We calculated the band gaps of 13 crystals of two elements with PBEsol+D3(BJ), using VASP 6.6.1. The table collects the results. The crystal structures were relaxed beforehand with r2SCAN+D3(BJ), a different method from the one used here. Mean atomic mass is given for reference. It is determined by the formula, not computed.

```
crystal  structure  mean atomic mass (u)  band gap (eV)
CF4           C2/c                    18           9.50
SiF4          C2/c                    21           7.88
GeF4          C2/c                    30           5.63
H4C5        P2_1/c                     7           2.98
C5F4        P2_1/c                    15           2.98
SnF4          C2/c                    39           2.68
C5Cl4       P2_1/c                    22           2.12
C5Br4       P2_1/c                    42           1.85
In2S3       Cmc2_1                    65           1.18
In2O3       Cmc2_1                    56           0.60
In2Se3      Cmc2_1                    93           0.50
Bi8Te9        R-3m                   166           0.00
Bi8Se9        R-3m                   140           0.00
```

Down one group of the periodic table: CF4 9.50 eV, SiF4 7.88 eV, GeF4 5.63 eV, SnF4 2.68 eV. The band gap goes down at each step. Crystals with a higher mean atomic mass mostly have a smaller band gap. Compare SiF4 and H4C5. The mean atomic mass of SiF4 is higher, 21 u against 7 u, but its band gap is larger: 7.88 eV against 2.98 eV. Of the crystals here, 5 contain fluorine. The band gap averages 5.73 eV among them and 1.15 eV among the rest.